# Table of minimum direct gap, formation energy and volume per atom: crystals of space group Cm

The table below lists the minimum direct gap, formation energy and volume per atom of 11 crystals of space group Cm, all calculated with r2SCAN+D3(BJ) in GPAW.

```
crystal,minimum direct gap (eV),formation energy (eV/atom),volume per atom (Å³)
Ga2TeSe,1.5,-0.54,27.4
Sb4Te5Se,0.3,-0.14,31.6
MgSn5O6,1.5,-1.57,16.9
WMo3Se2S6,1.6,-0.98,18.5
Ga4TeSeS2,1.4,-0.65,24.5
W2Se3S,1.6,-0.72,19.9
W2Mo2Se3S5,1.6,-0.91,18.8
Ga3InSe4,1.2,-0.67,25.8
Ga2In2Se3S,1.1,-0.69,26.1
Sc2Te2S,0.3,-1.51,26.6
GeSnBi4Se8,0.2,-0.38,28.0
```

There is a general trend in the table for the formation energy to be higher where the volume per atom is larger. An example that goes the other way: the volume per atom of Sc2Te2S (26.6 Å³) is larger than that of Ga4TeSeS2 (24.5 Å³), and still Sc2Te2S has a lower formation energy, −1.51 eV/atom compared with −0.65 eV/atom.